The table below lists the Fermi velocity and density of states near the Fermi level of 13 crystals that contain platinum, all calculated with rSCAN in VASP 6.6.1. All crystal structures come from an earlier relaxation with PBEsol.

```
crystal     structure  mean Fermi velocity (×10⁵ m/s)  DOS within 0.2 eV of the Fermi level (states/eV per atom)
FeNiPt2        P4/mmm                             4.4                                                      0.583
LiFePt2        P4/mmm                             4.4                                                      0.596
Ni2PdPt          Pmmm                             3.1                                                      1.137
PtIrSi   half-Heusler                            11.1                                                      0.277
PtRu3            R-3m                             5.4                                                      0.965
Ga2Pt          P4/mmm                             8.1                                                      0.440
Cu2AgPt          R-3m                             9.5                                                      0.312
PtSi            I-4m2                             8.1                                                      0.434
CoPtSi   half-Heusler                             6.6                                                      0.435
PtMo             Pmma                             4.1                                                      0.653
NiPtSi          I-4m2                             5.8                                                      0.493
NiPtSi   half-Heusler                             7.1                                                      0.572
CoCuPt2           R3m                             4.9                                                      0.657
```

Most of the time, the crystals whose Fermi velocity is higher are the ones whose density of states near the Fermi level is lower. One case that goes against this is PtRu3 compared with FeNiPt2. With a Fermi velocity of 5.4 ×10⁵ m/s against 4.4 ×10⁵ m/s, PtRu3 has the higher Fermi velocity, but its density of states near the Fermi level of 0.965 states/eV per atom is higher than the 0.583 states/eV per atom of FeNiPt2. On average, the Fermi velocity is 7.7 ×10⁵ m/s for the 5 crystals that contain silicon and 5.5 ×10⁵ m/s for the rest.